Data for crystals of space group Cmmm: calculated densities of states near the Fermi level

We calculated the densities of states near the Fermi level of 9 crystals of space group Cmmm with PBE. The calculations were run in VASP 6.6.1, and the results are collected in the table below. All structures were first relaxed with PBEsol. Only then were the listed properties calculated, with a different method. The mean atomic mass is given from the formula of each crystal. No calculation of the structure enters it.

```
crystal,mean atomic mass (u),DOS within 0.2 eV of the Fermi level (states/eV per atom)
GaIn3Te4,116,0.43
NbCrSe4,77,0.52
BaCd2S3,76,0.09
PtRuS4,71,0.89
SrCd2S3,68,0.13
CaCd2S3,60,0.17
HfNbO4,56,0.49
Zr4CN3,52,0.27
NbVS4,45,0.66
```

Sorting the table by the density of states near the Fermi level leaves the mean atomic mass without any clear pattern. A simple case is the series CaCd2S3 0.17 states/eV per atom, SrCd2S3 0.13 states/eV per atom, BaCd2S3 0.09 states/eV per atom: one element steps down its group, and with every step the density of states near the Fermi level falls.